Calculated mean nearest-neighbour distance, density of states near the Fermi level and work function of films with (11-20) faces that contain carbon

Calculated mean nearest-neighbour distance, density of states near the Fermi level and work function (method PBEsol, code GPAW) are tabulated for 8 films with (11-20) faces that contain carbon.

| crystal | crystal structure | film | mean nearest-neighbour distance (Å) | DOS within 0.2 eV of the Fermi level (states/eV per atom) | work function (eV) |
|---|---|---|---|---|---|
| Sc4Ta6C5(11-20) | – | 8 Å, Sc at the surface | 2.1092 | 0.87 | 2.9 |
| TiNb4AlC2(11-20) | P-6m2 | 4.6 Å | 2.2468 | 0.84 | 3.7 |
| Si2GeC(11-20) | P6_3mc | 5.1 Å | 1.9880 | 0.51 | 5.0 |
| VSiC2(11-20) | R3m | 7.7 Å | 1.8567 | 0.41 | 4.5 |
| ZrTaC2(11-20) | R-3m | 9.6 Å | 2.1702 | 0.38 | 3.7 |
| ZnSnTeC(11-20) | R3m | 5.7 Å | 2.0858 | 0.36 | 4.5 |
| Si3C(11-20) | P3m1 | 10.1 Å | 1.9997 | 0.18 | 4.7 |
| SnGeSiC(11-20) | R3m | 11.2 Å | 2.0623 | 0.17 | 4.4 |

Crystals with a larger mean nearest-neighbour distance tend to have a smaller work function. TiNb4AlC2(11-20) has a larger mean nearest-neighbour distance than Sc4Ta6C5(11-20), 2.2468 Å against 2.1092 Å, but a larger work function, 3.7 eV against 2.9 eV. This runs against the trend. The mean nearest-neighbour distance ranges from 1.8567 Å for VSiC2(11-20) to 2.2468 Å for TiNb4AlC2(11-20).